## Calculated minimum direct gap and ionisation energy of films that contain nitrogen

The table below lists the calculated minimum direct gap and ionisation energy of 10 films that contain nitrogen, obtained with PBEsol in Quantum ESPRESSO.

| crystal | crystal structure | film | minimum direct gap (eV) | ionisation energy (eV) |
|---|---|---|---|---|
| ZrSiN2F2(010) | Fdd2 | 4.9 Å | 2.676 | 6.29 |
| Al2GaN3(010) | Imm2 | 14.1 Å | 2.517 | 5.65 |
| AlN(11-20) | P6_3/mmc | 16.5 Å | 2.067 | 4.61 |
| ZnGeN2(100) | Pna2_1 | 5.4 Å | 1.667 | 5.74 |
| MgZnNF(11-20) | P-6m2 | 5.3 Å | 1.543 | 4.59 |
| AlBPN(010) | Cm | 6.1 Å | 1.228 | 4.99 |
| ScAlN2(001) | I4_1/amd | 4.2 Å | 1.093 | 3.69 |
| Ba3GaN3(0001) | P6_3/m | 5.7 Å | 0.894 | 2.74 |
| Ga3As2N(11-20) | P3m1 | 7.5 Å | 0.814 | 5.16 |
| ScN(001) | rock salt | 4.5 Å | 0.400 | 3.38 |

The ionisation energy spans from 2.74 eV for Ba3GaN3(0001) up to 6.29 eV for ZrSiN2F2(010). Looking down the table, the crystals with a higher ionisation energy mostly show a larger minimum direct gap as well. Not every crystal follows this pattern. Compare Ga3As2N(11-20) and MgZnNF(11-20), whose ionisation energy values are 5.16 eV and 4.59 eV, respectively. Although the ionisation energy of Ga3As2N(11-20) is higher, its minimum direct gap (0.814 eV) is smaller than that of MgZnNF(11-20) (1.543 eV).